Table: electron affinity, band gap, ionisation energy and surface energy of films that contain silicon

The following 16 films that contain silicon were calculated with PBEsol in GPAW 26.7.0. The table gives their electron affinity, band gap, ionisation energy and surface energy.

| crystal | crystal structure | film | electron affinity (eV) | band gap (eV) | ionisation energy (eV) | surface energy (J/m²) |
|---|---|---|---|---|---|---|
| Ca4SiGe(101) | P4/mmm | 8.2 Å | 2.102 | 0.763 | 2.9 | 0.54 |
| SiO2(101) | rutile | 4.5 Å | 2.304 | 5.287 | 7.6 | 1.17 |
| Lu2Si2O7(110) | C2/m | 10.6 Å | 2.565 | 4.085 | 6.6 | 1.06 |
| ZrSiO4(100) | I4_1/amd | 9.9 Å | 3.265 | 4.224 | 7.5 | 0.96 |
| HfSiO4(100) | P-42_1m | 4.5 Å | 3.348 | 4.835 | 8.2 | 0.45 |
| TiSiC2(11-20) | R3m | 9.5 Å | 3.531 | 0.758 | 4.3 | 2.08 |
| Ca2Si2As3Br3(010) | Cm | 6.2 Å | 3.966 | 1.369 | 5.3 | 0.04 |
| SiGePbC(11-20) | R3m | 3.8 Å | 4.027 | 0.816 | 4.8 | 0.86 |
| SiTe2(110) | I-42d | 6.7 Å | 4.153 | 1.008 | 5.2 | 0.48 |
| ZnSiN2(11-20) | R3m | 6.1 Å | 4.224 | 1.473 | 5.7 | 1.30 |
| ZnSiO3(11-20) | R3m | 7.8 Å | 4.326 | 2.752 | 7.1 | 0.04 |
| LaNbSi2O8(100) | I-4m2 | 10.3 Å | 4.447 | 2.522 | 7.0 | 0.44 |
| In2SiSnO7(010) | Cm | 4.4 Å | 4.542 | 1.776 | 6.3 | 1.18 |
| Si3C(11-20) | P3m1 | 6.8 Å | 4.582 | 0.149 | 4.7 | 0.79 |
| CsRbSiI5Br(010) | Imm2 | 11.9 Å | 5.204 | 0.328 | 5.5 | 0.09 |
| Si3GeO8(001) | Immm | 9.1 Å | 5.317 | 2.192 | 7.5 | 1.31 |

The ionisation energy ranges from 2.9 eV for Ca4SiGe(101) to 8.2 eV for HfSiO4(100). Ranked by band gap, the crystals largely follow the same ranking in ionisation energy, but the match is not exact.

Compare Lu2Si2O7(110) and Si3GeO8(001): the band gap is 4.085 eV for Lu2Si2O7(110) and 2.192 eV for Si3GeO8(001), so Lu2Si2O7(110) has the larger band gap. Its ionisation energy is nevertheless lower, at 6.6 eV against 7.5 eV. The comparison of SiGePbC(11-20) with CsRbSiI5Br(010) gives another exception. Although SiGePbC(11-20) has a larger band gap (0.816 eV versus 0.328 eV), its ionisation energy is lower: 4.8 eV against 5.5 eV for CsRbSiI5Br(010). A mean ionisation energy of 7.2 eV is found for the 8 crystals that contain oxygen. The other crystals average 4.8 eV.